The mean nearest-neighbour distance, energy above the bulk and net spin moment per atom of sheets that contain selenium

Here are 16 sheets that contain selenium, each with its mean nearest-neighbour distance, energy above the bulk and net spin moment per atom as calculated by rev-vdW-DF2. The calculations were run in VASP.

```
crystal,form,mean nearest-neighbour distance (Å),energy above the bulk (J/m²),net moment per atom (μB)
Fe2NiSe3,single layer,2.2878,0.42,0.0
CoBi2Se4,single layer,2.7007,0.33,0.1
HfVSe4,single layer,2.5588,0.37,0.2
VTeSe,3 layers,2.5629,0.40,0.3
CrAgP2Se6,single layer,2.3271,0.28,0.3
CrAsSe4,single layer,2.4933,0.42,0.3
NbCrSe4,single layer,2.5162,0.39,0.4
TaCrSe4,single layer,2.5189,0.36,0.4
MnGeP2Se6,single layer,2.3352,0.27,0.5
Mn2TeSe,single layer,2.4217,0.42,0.7
CrTeSe,single layer,2.5410,0.44,0.8
MnNiSe2,2 layers,2.3610,0.38,0.8
Fe2TeSe,4 layers,2.4311,0.47,0.9
MnPSe3,2 layers,2.3217,0.30,0.9
TiMnSe3,3 layers,2.5361,0.41,0.9
Cr2TeSe2,3 layers,2.5825,0.40,1.2
```

Among these crystals, no consistent link between the net spin moment per atom and the energy above the bulk stands out. On average, the net spin moment per atom is 0.8 μB for the 5 crystals that contain tellurium and 0.4 μB for the remaining ones. No crystal here exceeds Cr2TeSe2 in net spin moment per atom, which reaches 1.2 μB, and none falls below Fe2NiSe3, at 0.0 μB.